## Computed band gap and mean nearest-neighbour distance for crystals that contain aluminium

Using r2SCAN+D3(BJ) in the unnamed code, we computed the band gap and mean nearest-neighbour distance of 11 crystals that contain aluminium. The table summarizes what came out.

\begin{tabular}{lrrr}
\hline
crystal & structure & band gap (eV) & mean nearest-neighbour distance (Å) \\
\hline
Zr3TiAl3Ga & Pm & 0.000 & 2.87 \\
Al2Te5 & C2/m & 1.192 & 2.66 \\
Al4GaSb5 & R3m & 1.059 & 2.66 \\
Al2TeSe2 & R-3m & 0.000 & 2.56 \\
Al2In2Se3S & P3m1 & 1.398 & 2.51 \\
AlS & P6\_3/mmc & 1.880 & 2.31 \\
Sc3AlN4 & Pm & 1.330 & 2.03 \\
Al2GaAg3O6 & C2/m & 1.679 & 1.97 \\
Al2Si4O11 & P-1 & 4.968 & 1.63 \\
AlBN2 & Imm2 & 2.934 & 1.62 \\
AlB3PN3 & Pmm2 & 1.842 & 1.54 \\
\hline
\end{tabular}

Sorting by band gap and by mean nearest-neighbour distance gives broadly opposite orders, since crystals with a larger band gap tend to have a smaller mean nearest-neighbour distance. A counterexample: AlS (band gap 1.880 eV, mean nearest-neighbour distance 2.31 Å) and Al2GaAg3O6 (band gap 1.679 eV, mean nearest-neighbour distance 1.97 Å). The band gap of AlS is larger, yet its mean nearest-neighbour distance is larger. Al2Si4O11 and AlB3PN3 form a further exception. Al2Si4O11 has 4.968 eV for its band gap and AlB3PN3 has 1.842 eV, so the band gap of Al2Si4O11 is larger. Even so, Al2Si4O11 has a mean nearest-neighbour distance of 1.63 Å, which is larger than the 1.54 Å of AlB3PN3.